**Maximum shift of a host atom and defect formation energy of point defects in crystals that contain rubidium**

The table lists maximum shift of a host atom and defect formation energy for 7 point defects in crystals that contain rubidium. All values were calculated with MACE-MPA-0 in MACE.

\begin{tabular}{lrrrr}
\hline
crystal & crystal structure & defect & max. shift of a host atom (Å) & defect formation energy (eV) \\
\hline
RbHf2GaO6 & P4/mmm & Ga-on-Hf antisite, cell of 30 atoms & 0.1 & 6.7 \\
Rb2Sn2O3 & R-3m & O vacancy, cell of 27 atoms & 0.1 & 4.0 \\
RbKSn2O3 & R-3m & Rb vacancy, +1\% biaxial strain in the (0001) plane, cell of 27 atoms & 0.1 & 1.7 \\
RbLaAu4O8 & I-4 & O vacancy (site 2 of 2), cell of 27 atoms & 0.5 & 1.9 \\
RbLuS2 & R-3m & Rb interstitial, cell of 29 atoms & 0.7 & 2.5 \\
Cs3RbCl4 & Cmmm & Cl interstitial, cell of 33 atoms & 2.0 & 0.5 \\
CsRb3H4 & Pm-3m & Cs interstitial, cell of 33 atoms & 2.8 & 1.5 \\
\hline
\end{tabular}

Averaged over the 4 crystals that contain oxygen, the maximum shift of a host atom is 0.2 Å. Over all other crystals it is 1.8 Å. Where the maximum shift of a host atom is larger, the defect formation energy is mostly lower. Exceptions exist. Take the Rb interstitial in RbLuS2: its maximum shift of a host atom, 0.7 Å, is larger than that of the Rb vacancy in RbKSn2O3, 0.1 Å. Yet its defect formation energy, 2.5 eV, is higher than that of the Rb vacancy in RbKSn2O3, 1.7 eV. These defect energies assume no charge and exchange of atoms with the pure elements.